Table of maximum atomic spin moment, maximum gap near the Fermi level, change in volume per atom and distance to the site's neighbours for point defects in crystals that contain nitrogen

For this exercise we computed the maximum atomic spin moment, maximum gap near the Fermi level, change in volume per atom and distance to the site's neighbours of 11 point defects in crystals that contain nitrogen with PBEsol, using VASP, and collected the results in the following table.

```
crystal     crystal structure                                                               defect  max. spin moment of an atom (μB)  max. gap near the Fermi level (eV)  change in volume (%)  mean distance to neighbours (Å)
MnN2O6                   Pa-3                                           Cr-doped, cell of 36 atoms                              4.45                                 0.8                 -3.26                             1.97
CuCSN                  P6_3mc                                           Se-doped, cell of 32 atoms                              0.28                                 1.1                  1.84                             1.71
SiGe2Sn3N8                 Pm                                                              16.7% V                              0.78                                 1.2                 -1.90                             1.85
YSc3Al2N6                  Cm                                                              16.7% C                              0.29                                 1.6                  3.04                             2.27
Zr3Ge3N8                   C2                                           Ga-doped, cell of 28 atoms                              0.12                                 1.6                  0.84                             2.01
Hf3Si3N8                   C2                                           In-doped, cell of 28 atoms                              0.15                                 2.0                  4.59                             2.21
La2Si3N4O3            P-42_1m                                                              8.33% B                              0.14                                 2.5                 -1.29                             1.59
SiN2                     Pa-3                                           Se-doped, cell of 24 atoms                              0.28                                 2.6                  8.97                             1.98
BN                     Cmc2_1  Si-doped, +1% biaxial strain in the (11-20) plane, cell of 32 atoms                              0.19                                 2.8                  2.82                             1.84
AlN                    Cmc2_1                    6.25% Cd, +3% biaxial strain in the (10-10) plane                              0.15                                 3.2                  1.04                             2.19
Si3N4                   I-43d                                                             8.33% In                              0.08                                 3.6                  4.61                             2.06
```

As a rule, though not without exceptions, the crystals whose maximum gap near the Fermi level is larger are those whose maximum atomic spin moment is smaller. Not every pair follows the trend. Compare Si-doped BN and Ga-doped Zr3Ge3N8: the maximum gap near the Fermi level is 2.8 eV for Si-doped BN and 1.6 eV for Ga-doped Zr3Ge3N8, while the maximum atomic spin moment is 0.19 μB and 0.12 μB, so here the maximum atomic spin moment is larger for the crystal whose maximum gap near the Fermi level is larger. Of all the crystals here, Cr-doped MnN2O6 has the largest maximum atomic spin moment (4.45 μB), while Si3N4 with 8.33% In has the smallest (0.08 μB).